For 11 crystals of space group C222 that contain oxygen we calculated the formation energy, lattice parameter b, lattice parameter a and maximum zone-centre phonon frequency without LO shift with MACE-MPA-0+D3(BJ), using MACE. The results are collected in the table below.

```
crystal    formation energy (eV/atom)    b (Å)   a (Å)  max. phonon at Γ, no LO shift (cm⁻¹)
Zr3TiO8                        -3.425  10.5083  5.6442                                755.22
Zr2HfSiO8                      -3.325  10.1766  5.4976                                813.34
Zr2HfSnO8                      -3.137  10.6938  5.6789                                721.40
Zr3GeO8                        -3.054  10.4612  5.5914                                772.40
Hf2GeO6                        -2.851  10.0633  6.0564                                904.16
Zr2GeO6                        -2.698  10.1873  6.0685                                874.27
Ti2GeO6                        -2.660   9.6793  5.7145                                936.42
Ti2SnO6                        -2.542  10.2215  5.7678                                880.70
Si2CO6                         -2.243   8.1920  4.8892                               1221.44
Ge2SnO6                        -1.655   9.7450  5.5056                                925.34
Ge2CO6                         -1.416   8.6222  5.0932                               1081.05
```

Sorting by formation energy and by maximum zone-centre phonon frequency without LO shift gives broadly similar orders, since crystals with a higher formation energy tend to have a higher maximum zone-centre phonon frequency without LO shift. Zr2HfSnO8 and Zr3TiO8 go against this tendency. The formation energy of Zr2HfSnO8 (-3.137 eV/atom) is higher than that of Zr3TiO8 (-3.425 eV/atom), yet its maximum zone-centre phonon frequency without LO shift (721.40 cm⁻¹) is lower than the maximum zone-centre phonon frequency without LO shift of Zr3TiO8 (755.22 cm⁻¹). Splitting the table by whether the crystals contain zirconium gives a mean formation energy of -3.128 eV/atom for those 5 crystals and -2.228 eV/atom for the rest.